## Results for point defects in crystals that contain iron: outward shift of the neighbours and maximum shift of a host atom

The table lists the outward shift of the neighbours and maximum shift of a host atom of 11 point defects in crystals that contain iron, all calculated with PBE in GPAW.

```
crystal     crystal structure                                               defect  mean outward shift of neighbours (Å)  max. shift of a host atom (Å)
Al3Ga3Fe2                P2/m           Ga vacancy (site 1 of 3), cell of 31 atoms                                -0.027                          0.291
FeCoF4                   Cmmm  F vacancy (next to 2 Co and 1 Fe), cell of 23 atoms                                -0.129                          0.178
La2FeRuSi2              P-4m2                  Fe-on-La antisite, cell of 24 atoms                                -0.023                          0.140
FeTeSe                 Pmn2_1                         Fe vacancy, cell of 23 atoms                                 0.046                          0.133
FeSbAs                 Pmn2_1                         Fe vacancy, cell of 23 atoms                                -0.025                          0.131
LiFeP                  P4/nmm                  Li-on-Fe antisite, cell of 24 atoms                                 0.111                          0.111
FeAs2                    Pnnm                         Fe vacancy, cell of 23 atoms                                -0.039                          0.105
AlFe                CsCl type                         Fe vacancy, cell of 31 atoms                                -0.030                          0.077
FeTe                NiAs type                         Fe vacancy, cell of 31 atoms                                 0.019                          0.055
NbAlFe2               Heusler                         Nb vacancy, cell of 31 atoms                                -0.044                          0.044
TiFe2Sn               Heusler                         Ti vacancy, cell of 31 atoms                                 0.008                          0.038
```

Knowing the maximum shift of a host atom of a crystal here says little about its outward shift of the neighbours.